### Calculated elastic constant C44, density and Poisson's ratio of crystals of three elements

The table lists the elastic constant C44, density and Poisson's ratio of 8 crystals of three elements. All values were calculated with MACE-MPA-0 in MACE 0.3.16.

| crystal | C44 (GPa) | density (g/cm³) | Poisson's ratio |
|---|---|---|---|
| MnFeNi6 (P4/mmm) | 129.56 | 8.511 | 0.284 |
| Hf3VN4 (Pm-3m) | 118.95 | 11.969 | 0.288 |
| Ti3V2Ge3 (P6_3/mcm) | 58.57 | 6.332 | 0.304 |
| CoWGe (P3_112) | 42.45 | 13.047 | 0.448 |
| Zn8AgAu7 (Pm-3m) | 42.01 | 12.925 | 0.436 |
| In2AsP (F-43m) | 34.48 | 4.958 | 0.324 |
| VPt4Ge (P-6m2) | 24.66 | 16.250 | 0.428 |
| Ca4SbAs (I4mm) | 24.49 | 3.303 | 0.188 |

No crystal in the table has a Poisson's ratio above that of CoWGe, which is 0.448. None has a Poisson's ratio below that of Ca4SbAs, which is 0.188. Where the Poisson's ratio is higher, the density is usually higher too. In2AsP and MnFeNi6 form an exception. In2AsP has the higher Poisson's ratio of the two, with 0.324 against 0.284. Its density, however, is lower, with 4.958 g/cm³ against 8.511 g/cm³. The mean Poisson's ratio is 0.393 for the 3 crystals that contain germanium. It is 0.304 for all other crystals.